In a series of GPAW calculations with WC, the band gaps were determined for 8 crystals of space group P3m1 that contain arsenic, and the table summarizes the outcome. The structures used here were not relaxed in the present calculations but had previously been relaxed with PBEsol. Unlike the other columns, the mean atomic mass was not calculated but derived from the formula of each crystal.

```
crystal,mean atomic mass (u),band gap (eV)
AlIn2SbAs2,88.0,0.000
In4SbAsN2,85.5,0.000
In2AsP,83.9,0.000
AlIn2As2N,70.1,0.000
Ga2AsP,61.3,0.910
AlBAs2,46.9,0.170
Al2AsP,40.0,1.136
Al3AsP2,36.3,1.249
```

- In Al2AsP 1.136 eV, Ga2AsP 0.910 eV, In2AsP 0.000 eV, where only one element changes from one member of its group to the next, the band gap becomes smaller step by step.
- Crystals with a higher mean atomic mass tend to have a smaller band gap, although the trend is not strict.
- Not all crystals follow the trend, as Ga2AsP and AlBAs2 show. The mean atomic mass is higher for Ga2AsP (61.3 u versus 46.9 u), but the band gap of Ga2AsP, 0.910 eV, is larger than that of AlBAs2, 0.170 eV.